For 6 crystals of three elements I computed densities of states near the Fermi level at the PBEsol level in ABINIT. The table gives the values. All structures used here had first been relaxed with rev-vdW-DF2. The mean atomic mass is given by the formula and was not part of the calculations.

| crystal | structure | DOS within 0.2 eV of the Fermi level (states/eV per atom) | mean atomic mass (u) |
|---|---|---|---|
| PtSbS3 | C2/m | 0.322 | 83 |
| TiMoTe4 | P-6m2 | 0.341 | 109 |
| TaWSe4 | P-6m2 | 0.428 | 113 |
| PtSbSe3 | C2/m | 0.433 | 111 |
| PtSbTe3 | R-3m | 0.499 | 140 |
| TaWTe4 | P-6m2 | 0.524 | 146 |

The density of states near the Fermi level and the mean atomic mass tend to rise together: a higher density of states near the Fermi level usually comes with a higher mean atomic mass. An exception is PtSbSe3: its density of states near the Fermi level (0.433 states/eV per atom) is higher than that of TaWSe4 (0.428 states/eV per atom), yet its mean atomic mass (111 u) is lower than that of TaWSe4 (113 u). The highest density of states near the Fermi level in the table belongs to TaWTe4 (0.524 states/eV per atom), the lowest to PtSbS3 (0.322 states/eV per atom).